The table lists the formation energy and volume per atom of 11 crystals that contain iridium. All values were calculated with PBEsol in VASP.

| crystal | structure | formation energy (eV/atom) | volume per atom (Å³) |
|---|---|---|---|
| KCeIrO4 | I4mm | -1.9309 | 13.322 |
| Sr2TiIrO6 | I4/m | -2.5187 | 11.968 |
| HfTiIr4 | F-43m | -0.5223 | 15.960 |
| Co3Rh2Ir | Cm | 0.0472 | 12.187 |
| SrEu2IrO6 | Fm-3m | -2.0321 | 14.598 |
| Pd3Ir | C2/c | 0.0742 | 14.348 |
| Pt2Ir2WMo3 | Pmm2 | -0.3535 | 14.732 |
| Co2IrRuSi8 | Cmmm | -0.5079 | 13.675 |
| Cu3IrN | Pm-3m | 0.4609 | 11.085 |
| IrRu3O8 | C2/m | -1.0992 | 10.363 |
| Al6CuPt3Ir2 | Cmmm | -0.8304 | 13.783 |

The volume per atom is largest for HfTiIr4 (15.960 Å³) and smallest for IrRu3O8 (10.363 Å³). The formation energy and the volume per atom show no clear relation in this table. The results say nothing about whether each crystal can be made. Some of them exist only on paper.